Crystals of four elements: band gap and effective electron mass

Calculations with PBE in Quantum ESPRESSO provide the band gap and effective electron mass of 14 crystals of four elements, which are given in the table below. The crystal structures had been relaxed with LDA before these calculations.

| crystal | structure | band gap (eV) | electron mass (mₑ) |
|---|---|---|---|
| AlCdS2Cl | P2/m | 1.43 | 0.26 |
| InCdS2Cl | P2/m | 0.79 | 0.20 |
| Rb2TeBr3Cl3 | Fmm2 | 1.85 | 0.39 |
| SrLi2GeS4 | I-42m | 2.07 | 0.42 |
| ZrHfPb2O6 | Pmm2 | 2.25 | 0.32 |
| Sc2AlInN4 | Pmmm | 0.85 | 0.28 |
| GaIn2BiO6 | R3 | 1.78 | 0.58 |
| YScInN3 | P3m1 | 1.18 | 0.48 |
| BaSrZr2O6 | P4/mmm | 3.36 | 0.48 |
| ZrHfNi2Sn2 | R3m | 0.47 | 0.50 |
| CsKH2F4 | I422 | 6.73 | 0.52 |
| AlGaIn2O6 | R3 | 2.43 | 0.25 |
| LuGaIn2O6 | R3 | 2.43 | 0.26 |
| ScAl2InN4 | Pmmm | 2.05 | 0.34 |

The effective electron mass does not follow the band gap in any evident way here. GaIn2BiO6 shows the largest effective electron mass in the table (0.58 mₑ), while the smallest belongs to InCdS2Cl (0.20 mₑ). Separating the 4 crystals that contain aluminium from the others gives mean effective electron masses of 0.28 mₑ and 0.41 mₑ, respectively.